**Computed density of states near the Fermi level and lattice parameter a for a set of crystals of space group Pnnm**

The table below lists the density of states near the Fermi level and lattice parameter a of 7 crystals of space group Pnnm. All values were calculated with r2SCAN+D3(BJ)+SOC in the unnamed plane-wave code.

```
crystal,DOS within 0.2 eV of the Fermi level (states/eV per atom),a (Å)
Ta2C,0.21,4.886
PtSi2,0.30,5.602
PtGe2,0.33,5.740
Nb2C,0.39,4.919
W2C,0.47,4.674
PtSn2,0.48,6.113
Mo2C,0.54,4.681
```

There is no clear connection between the lattice parameter a and the density of states near the Fermi level of these crystals.